Calculated mean nearest-neighbour distance, electron affinity, minimum direct gap and ionisation energy of films that contain lanthanum

Calculations with PBE in VASP give the mean nearest-neighbour distance, electron affinity, minimum direct gap and ionisation energy of the 7 films that contain lanthanum collected in the table.

| crystal | crystal structure | film | mean nearest-neighbour distance (Å) | electron affinity (eV) | minimum direct gap (eV) | ionisation energy (eV) |
|---|---|---|---|---|---|---|
| LaNbO4(001) | I4_1/a | 8.8 Å | 1.962 | 3.0 | 3.98 | 6.908 |
| LaAlO3(11-20) | R-3c | 10.8 Å | 1.985 | 2.4 | 3.82 | 6.146 |
| La2WO6(11-20) | R-3 | 12.8 Å | 2.013 | 2.8 | 3.05 | 5.803 |
| LaOF(110) | half-Heusler | 4.1 Å | 2.295 | 1.3 | 4.17 | 5.318 |
| La3LuO6(11-20) | P3m1 | 3.9 Å | 2.188 | 1.5 | 2.71 | 4.230 |
| La2LuYO6(11-20) | P3m1 | 7.6 Å | 2.222 | 1.4 | 2.77 | 4.173 |
| LaCuTeO(100) | P4/nmm | 6.3 Å | 2.427 | 2.2 | 0.85 | 3.049 |

No crystal in the table exceeds LaOF(110) in minimum direct gap, which reaches 4.17 eV there, and none falls below LaCuTeO(100), at 0.85 eV. There is a tendency for minimum direct gap and ionisation energy to go together: a larger minimum direct gap generally comes with a higher ionisation energy. An exception is LaOF(110): its minimum direct gap is larger than that of LaAlO3(11-20) (4.17 eV against 3.82 eV), yet its ionisation energy is lower (5.318 eV against 6.146 eV).